The table below lists the work function, mean nearest-neighbour distance and band gap of 11 films that contain zinc, as calculated with PBE in SIESTA.

```
crystal          crystal structure                     film  work function (eV)  mean nearest-neighbour distance (Å)  band gap (eV)
ZnCuSe2(11-20)                 R3m                    4.0 Å                5.83                                 2.38          0.000
ZnSiP2(11-20)                  R3m                    5.7 Å                5.22                                 2.26          0.000
ZnPt(001)                        –   7 Å, Pt at the surface                4.71                                 2.57          0.000
ZnAu2Pd3(11-20)                  –   8 Å, Zn at the surface                4.24                                 2.69          0.000
Zr4Zn2AuPd(110)                  –  10 Å, Au at the surface                4.02                                 2.87          0.000
Zn3CdPt2(001)                    –   7 Å, Cd at the surface                3.80                                 2.56          0.000
V2ZnAl(110)                 P4/mmm                    7.3 Å                3.68                                 2.56          0.000
Sc2ZnPt(110)                     –   9 Å, Sc at the surface                3.12                                 2.76          0.000
LuScZnPt(110)                    –   9 Å, Lu at the surface                2.92                                 2.79          0.000
ScZn2Cd(0001)                    –   7 Å, Zn at the surface                2.87                                 2.90          0.000
BaZn2Al2(100)                    –   9 Å, Zn at the surface                2.00                                 2.80          0.000
```

As a rule, though not always, the crystals whose mean nearest-neighbour distance is larger are those whose work function is smaller. Not every pair fits, however. For Zr4Zn2AuPd(110) and Sc2ZnPt(110) the mean nearest-neighbour distance is 2.87 Å and 2.76 Å, and the work function is 4.02 eV and 3.12 eV, so the larger mean nearest-neighbour distance here goes with the larger work function. The largest mean nearest-neighbour distance in the table belongs to ScZn2Cd(0001), at 2.90 Å, and the smallest to ZnSiP2(11-20), at 2.26 Å.